Crystals of space group Fm-3m compared by volume per atom and Young's modulus

The 10 crystals of space group Fm-3m in this table are compared by volume per atom and Young's modulus. The calculations used PBEsol and were run in the unnamed plane-wave code. Calculations of this kind do not show whether all of these crystals can be made. Some of them exist only on paper.

\begin{tabular}{lrr}
\hline
crystal & volume per atom (Å³) & Young's modulus (GPa) \\
\hline
Cs2ScInBr6 & 36.97 & 14.88 \\
Cs2WCl6 & 28.98 & 15.95 \\
Rb2WCl6 & 26.57 & 19.32 \\
K2WCl6 & 25.28 & 20.97 \\
ZrNbF6 & 17.66 & 77.08 \\
VMo3 & 14.70 & 297.46 \\
Ti6AlSnC2 & 14.48 & 211.50 \\
Fe3Sn & 12.93 & 136.54 \\
RbKW2O6 & 12.20 & 334.64 \\
Ni7Ru & 10.82 & 280.49 \\
\hline
\end{tabular}

The Young's modulus is highest for RbKW2O6 (334.64 GPa) and lowest for Cs2ScInBr6 (14.88 GPa). In most of the table, where the volume per atom is larger, the Young's modulus is lower. Compare VMo3 (volume per atom 14.70 Å³, Young's modulus 297.46 GPa) with Fe3Sn (volume per atom 12.93 Å³, Young's modulus 136.54 GPa). The volume per atom is larger for VMo3, but the Young's modulus is higher, contrary to the tendency. Among the 3 crystals that contain chlorine, the Young's modulus averages 18.75 GPa, and among the others it averages 193.23 GPa.